## Table of maximum atomic spin moment and density of states near the Fermi level for aluminium-doped crystals

Calculated with PBEsol in VASP: maximum atomic spin moment and density of states near the Fermi level for 15 aluminium-doped crystals.

```
crystal     crystal structure                                                                defect  max. spin moment of an atom (μB)  DOS within 0.4 eV of the Fermi level (states/eV per atom)
Nb2Cr2CN                 P4mm                                            Al-doped, cell of 24 atoms                               0.0                                                      0.549
FeCo3Ni3Pt              P-4m2                                            Al-doped, cell of 32 atoms                               2.6                                                      1.090
Ni                        fcc                                            Al-doped, cell of 27 atoms                               0.6                                                      1.444
MnB2                   P6/mmm                                            Al-doped, cell of 24 atoms                               2.2                                                      0.305
Co                        fcc                                            Al-doped, cell of 27 atoms                               1.6                                                      1.111
InNi3              Cu3Au type                                            Al-doped, cell of 32 atoms                               0.3                                                      1.124
Fe3Si                   Fm-3m                                            Al-doped, cell of 32 atoms                               2.5                                                      0.859
MgCo3O4                  P2/m                                            Al-doped, cell of 32 atoms                               2.4                                                      0.684
MnCo2Si               Heusler                                            Al-doped, cell of 32 atoms                               2.9                                                      0.389
FeNi                   P4/mmm                                            Al-doped, cell of 32 atoms                               2.6                                                      0.789
Fe3O4                   Fd-3m                                            Al-doped, cell of 28 atoms                               3.8                                                      0.684
SrMn2As2                P-3m1                                            Al-doped, cell of 30 atoms                               2.9                                                      0.820
CdNi2O4                I4_1/a                                            Al-doped, cell of 28 atoms                               0.9                                                      0.440
GaFe3              Cu3Au type  Al-doped, −0.75% biaxial strain in the (001) plane, cell of 32 atoms                               2.3                                                      0.665
CrO2                 P4_2/mnm                                            Al-doped, cell of 24 atoms                               2.0                                                      0.387
```

In this set, maximum atomic spin moment does not follow density of states near the Fermi level in any clear way. The 5 crystals that contain nickel have a mean density of states near the Fermi level of 0.977 states/eV per atom, the rest 0.645 states/eV per atom.